### Yttrium vacancies, computed maximum shift of a host atom, defect formation energy and outward shift of the neighbours

This table holds calculated maximum shift of a host atom, defect formation energy and outward shift of the neighbours for 10 yttrium vacancies. The calculations used PBE as implemented in VASP 6.6.1.

```
crystal	crystal structure	defect	max. shift of a host atom (Å)	defect formation energy (eV)	mean outward shift of neighbours (Å)
Y2O3	R-3c	Y vacancy, cell of 29 atoms	0.34	4.1	0.31
Y3Sc2AlN6	P2/m	Y vacancy (site 1 of 2), cell of 23 atoms	0.19	8.2	0.14
YSc2GaN4	R3m	Y vacancy, cell of 31 atoms	0.14	7.4	0.12
YNbC2	R-3m	Y vacancy, cell of 27 atoms	0.08	6.5	0.07
YBe2BrN2	P-6m2	Y vacancy, cell of 23 atoms	0.28	3.6	0.05
YNi2B2C	I4/mmm	Y vacancy, cell of 29 atoms	0.08	4.4	0.04
YB6	Pm-3m	Y vacancy, cell of 27 atoms	0.01	2.8	-0.01
YRuBi	half-Heusler	Y vacancy, cell of 23 atoms	0.08	2.9	-0.08
YNbSi4	Amm2	Y vacancy, cell of 29 atoms	0.22	3.8	-0.11
YGa5Co	P4/mmm	Y vacancy, cell of 27 atoms	0.17	2.8	-0.13
```

Where the defect formation energy is higher, the outward shift of the neighbours is usually larger too. The Y vacancy in YSc2GaN4 has a higher defect formation energy than the Y vacancy in Y2O3 (7.4 eV against 4.1 eV). Its outward shift of the neighbours is nevertheless smaller: 0.12 Å against 0.31 Å. Range of the outward shift of the neighbours: from -0.13 Å for the Y vacancy in YGa5Co to 0.31 Å for the Y vacancy in Y2O3. Defect energies are for neutral defects and for atoms exchanged with the pure elements.